# Calculated lattice parameter c, formation energy and volume per atom of crystals of space group P2_1/c that contain nitrogen

We calculated the lattice parameter c, formation energy and volume per atom of 10 crystals of space group P2_1/c that contain nitrogen with PET-MAD-S 1.6. The runs were done in UPET. The table shows the results. The mean atomic mass is not a calculated result. It follows from the formula.

```
crystal	c (Å)	mean atomic mass (u)	formation energy (eV/atom)	volume per atom (Å³)
LiScI2N2	8.1382	56	-0.943	28.4
BeInN	5.8552	46	-0.472	13.7
BeAgN	5.5840	44	-0.251	11.6
ZnGeN2	5.4711	42	-0.293	11.9
LiScBr2N2	7.5786	40	-1.151	23.6
ZnSiN2	5.2579	30	-0.908	10.8
BeCuN	5.6119	29	-0.451	9.9
LiScN2Cl2	7.0452	25	-1.293	20.4
LiScN2F2	5.2928	20	-2.085	11.6
LiBeN	5.7743	10	-1.023	8.4
```

- The lattice parameter c is largest for LiScI2N2 (8.1382 Å) and smallest for ZnSiN2 (5.2579 Å).
- Crystals with a larger lattice parameter c mostly have a larger volume per atom.
- The tendency does not hold for LiBeN and LiScN2F2. The lattice parameter c of LiBeN is larger (5.7743 Å, against 5.2928 Å for LiScN2F2). Its volume per atom is smaller (8.4 Å³, against 11.6 Å³).